Below are the Poisson's ratio and elastic constant C44 of 18 crystals of space group P3m1 that contain tellurium. They were calculated with PET-OMat-S. The program was UPET 0.3.1.

\begin{tabular}{lrr}
\hline
crystal & Poisson's ratio & C44 (GPa) \\
\hline
HgPbTeSe & 0.4513 & 1.55 \\
CdPbTeSe & 0.4509 & 2.09 \\
Pb4TeSeS2 & 0.3974 & 8.29 \\
CdSnTeSe & 0.3628 & 10.82 \\
Cd3TeS2 & 0.3579 & 10.60 \\
Mg8Te3Se4S & 0.3491 & 11.85 \\
MgCd2Te3 & 0.3428 & 10.80 \\
Mg6TeSe4S & 0.3422 & 12.64 \\
Hg3TeSe2 & 0.3381 & 11.52 \\
Hg6Te3Se2S & 0.3363 & 11.77 \\
Cd2HgTe2S & 0.3345 & 12.71 \\
Mg2Zn2TeS3 & 0.3150 & 17.88 \\
ZnCd2Hg3Te6 & 0.3099 & 12.82 \\
Zn5HgTe4Se2 & 0.3006 & 17.01 \\
Zn6TeSe5 & 0.2952 & 21.12 \\
Zn3TeS2 & 0.2917 & 22.26 \\
Zn6TeSe4S & 0.2880 & 23.20 \\
Pb3TeSeS & 0.2850 & 34.02 \\
\hline
\end{tabular}

As a rule, a higher elastic constant C44 goes with a lower Poisson's ratio in this table. Mg8Te3Se4S and Hg3TeSe2 go against this tendency. The elastic constant C44 of Mg8Te3Se4S is higher, at 11.85 GPa against 11.52 GPa. Yet its Poisson's ratio is higher, at 0.3491 against 0.3381. The mean Poisson's ratio is 0.3962 for the 4 crystals that contain lead. It is 0.3260 for all other crystals. HgPbTeSe has the highest Poisson's ratio in the table, at 0.4513. Pb3TeSeS has the lowest, at 0.2850. Not every crystal here has necessarily been made. The calculations cannot tell us which ones can be. Some exist only on paper.